Summary of Grüneisen parameter, elastic constant C13 and band gap for crystals of space group I4_1/amd that contain silicon

This memo collects calculated Grüneisen parameter, elastic constant C13 and band gap for 8 crystals of space group I4_1/amd that contain silicon. The calculations were run with PBEsol in VASP.

\begin{tabular}{lrrr}
\hline
crystal & Grüneisen parameter at 300 K & C13 (GPa) & band gap (eV) \\
\hline
HfSiO4 & 0.739 & 152.9 & 5.3 \\
ZrSiO4 & 0.703 & 149.7 & 4.7 \\
SnSiO4 & 0.944 & 144.9 & 2.2 \\
SiGe2 & 0.660 & 49.7 & 0.4 \\
SrSi2 & 1.411 & 30.1 & 0.0 \\
SiSn2 & 1.855 & 41.8 & 0.0 \\
Si & 1.644 & 71.5 & 0.0 \\
CaSi2 & 1.258 & 41.6 & 0.0 \\
\hline
\end{tabular}

Splitting the table by whether the crystals contain oxygen gives 3 crystals with a mean band gap of 4.1 eV, and a mean of 0.1 eV for the rest. The band gap and the elastic constant C13 mostly move in the same direction. A crystal with a larger band gap usually also has a higher elastic constant C13. One exception: SiGe2 has a larger band gap than Si (0.4 eV against 0.0 eV), while the elastic constant C13 of SiGe2 is lower (49.7 GPa against 71.5 GPa). Measured band gaps are usually larger than those calculated with PBEsol.